Computed shear modulus and volume per atom for crystals that contain rhenium

The table lists the shear modulus and volume per atom of 13 crystals that contain rhenium, calculated with MACE-MPA-0 in MACE 0.3.16. Some of the crystals here exist only on paper, and the calculations did not indicate which of them can be made.

```
crystal            shear modulus (GPa)  volume per atom (Å³)
TaReW (Amm2)                     135.1                  16.3
ScTaV2Re2 (Imm2)                  60.3                  16.3
ReW3 (P4_2/mmc)                   96.0                  16.0
MgHfFe2Re2 (Pm)                   68.2                  15.5
Re2MoO9 (Cmmm)                    94.0                  15.3
NbReSi2Ge2 (Cm)                  113.4                  14.5
ReWMoO9 (P3m1)                    77.8                  14.1
Re2WMoO12 (P4mm)                  89.5                  14.0
ReWO6 (P4/mmm)                   115.7                  14.0
Re2WO9 (P-3m1)                   114.5                  13.9
Re3MoO12 (P4/mmm)                109.8                  13.8
LiRePb2O6 (Fm-3m)                 25.4                  12.9
CrReO4 (Immm)                     87.2                  10.8
```

The shear modulus was highest for TaReW, with 135.1 GPa, and lowest for LiRePb2O6, with 25.4 GPa. Across the entries, the volume per atom and the shear modulus varied without a clear pattern between them. The 6 crystals that contain tungsten had a mean shear modulus of 104.8 GPa. The others had a mean of 79.8 GPa.